## Minimum direct gaps of crystals of two elements: calculated values

The table below gives the minimum direct gaps of 14 crystals of two elements, calculated with PBEsol0 in the unnamed plane-wave code. All structures had first been relaxed with PBE, and the calculations were made on those. The mean atomic mass is simply derived from the formula and is not a calculated result.

\begin{tabular}{lrrr}
\hline
crystal & structure & mean atomic mass (u) & minimum direct gap (eV) \\
\hline
AlAs & zinc blende & 50.95 & 3.196 \\
GaAs & zinc blende & 72.32 & 1.525 \\
La2O3 & P-3m1 & 65.16 & 6.144 \\
ZnS & P6\_3mc & 48.72 & 3.788 \\
TiO2 & P3\_221 & 26.62 & 5.772 \\
InAs & zinc blende & 94.87 & 0.603 \\
SiGe & P3m1 & 50.36 & 1.953 \\
ZnF2 & rutile & 34.46 & 6.698 \\
CsAu & CsCl type & 164.94 & 2.592 \\
SnO2 & P3\_221 & 50.24 & 4.089 \\
RbAu & CsCl type & 141.22 & 2.646 \\
Rh2O3 & R-3c & 50.76 & 3.379 \\
GeO2 & P3\_221 & 34.88 & 5.820 \\
BAs & zinc blende & 42.87 & 4.750 \\
\hline
\end{tabular}

The minimum direct gap ranges from 0.603 eV for InAs to 6.698 eV for ZnF2. There is a general tendency for the mean atomic mass to be lower where the minimum direct gap is larger. This does not hold for La2O3 and ZnS. The minimum direct gap of La2O3 is larger, at 6.144 eV against 3.788 eV, but its mean atomic mass is higher, at 65.16 u against 48.72 u. Of the crystals in the table, 5 contain oxygen. Their mean minimum direct gap is 5.041 eV, while that of the others is 3.083 eV.